## Crystals with the rutile structure that contain selenium and their maximum zone-centre phonon frequency without LO shift and lattice parameter a

For 6 crystals with the rutile structure that contain selenium, the maximum zone-centre phonon frequency without LO shift and lattice parameter a were obtained from PBEsol calculations carried out with VASP 6.6.1, and the results are collected in the following table. Unlike the other columns, the mean atomic mass is determined by the formula alone and was not calculated.

| crystal | mean atomic mass (u) | max. phonon at Γ, no LO shift (cm⁻¹) | a (Å) |
|---|---|---|---|
| PbSe2 | 122 | 164.06 | 6.5924 |
| SnSe2 | 92 | 204.21 | 6.4294 |
| HfSe2 | 112 | 247.85 | 6.3356 |
| IrSe2 | 117 | 285.22 | 5.6063 |
| OsSe2 | 116 | 311.88 | 5.5788 |
| VSe2 | 70 | 326.66 | 5.9749 |

As a rule, those crystals whose maximum zone-centre phonon frequency without LO shift is higher have a lattice parameter a that is smaller. Not every crystal fits. VSe2 has a higher maximum zone-centre phonon frequency without LO shift than IrSe2 (326.66 cm⁻¹ against 285.22 cm⁻¹), but a larger lattice parameter a (5.9749 Å against 5.6063 Å).